Density of states near the Fermi level and maximum atomic spin moment of manganese-doped crystals

Here we have calculated the density of states near the Fermi level and maximum atomic spin moment for 12 manganese-doped crystals, using PBE as the method and CP2K 2026.2 as the program, and collected the results in a table. The structures used here were not relaxed with the same method but had been relaxed beforehand with PBEsol.

| crystal | crystal structure | defect | DOS within 0.4 eV of the Fermi level (states/eV per atom) | max. spin moment of an atom (μB) |
|---|---|---|---|---|
| NbMoN2 | P-3m1 | Mn-doped, cell of 32 atoms | 0.361 | 4.0 |
| Ba2MgInGe2 | Pmm2 | Mn-doped, cell of 24 atoms | 0.478 | 4.0 |
| Li2AgP | P6_3/mmc | Mn-doped, cell of 24 atoms | 0.176 | 3.9 |
| Co2CuBiO4 | C2/m | Mn-doped, cell of 32 atoms | 0.291 | 3.8 |
| TiN | rock salt | Mn-doped, cell of 32 atoms | 0.439 | 3.6 |
| NiCuS2 | P3m1 | Mn-doped, cell of 36 atoms | 0.482 | 3.5 |
| Nb2W2CN3 | Pm | Mn-doped, cell of 24 atoms | 0.182 | 2.8 |
| Al6Cu2Ru | P-3m1 | Mn-doped, cell of 36 atoms | 0.422 | 2.6 |
| TiTaC2 | R-3m | Mn-doped, cell of 28 atoms | 0.318 | 2.4 |
| Ti2AlC | P6_3/mmc | Mn-doped, cell of 32 atoms | 0.432 | 1.7 |
| W3MoSi8 | P2/m | Mn-doped, cell of 24 atoms | 0.170 | 1.0 |
| PdPtTe4 | P2/m | Mn-doped, cell of 24 atoms | 0.547 | 0.0 |

Reading down the column, we find that the density of states near the Fermi level is highest for Mn-doped PdPtTe4, at 0.547 states/eV per atom, and lowest for Mn-doped W3MoSi8, at 0.170 states/eV per atom. The density of states near the Fermi level and the maximum atomic spin moment do not seem to follow each other in any clear way for the crystals listed. Mn-doped TiN and Mn-doped Ti2AlC are close in density of states near the Fermi level, at 0.439 states/eV per atom and 0.432 states/eV per atom, but they differ clearly in maximum atomic spin moment, which is 3.6 μB for Mn-doped TiN and 1.7 μB for Mn-doped Ti2AlC.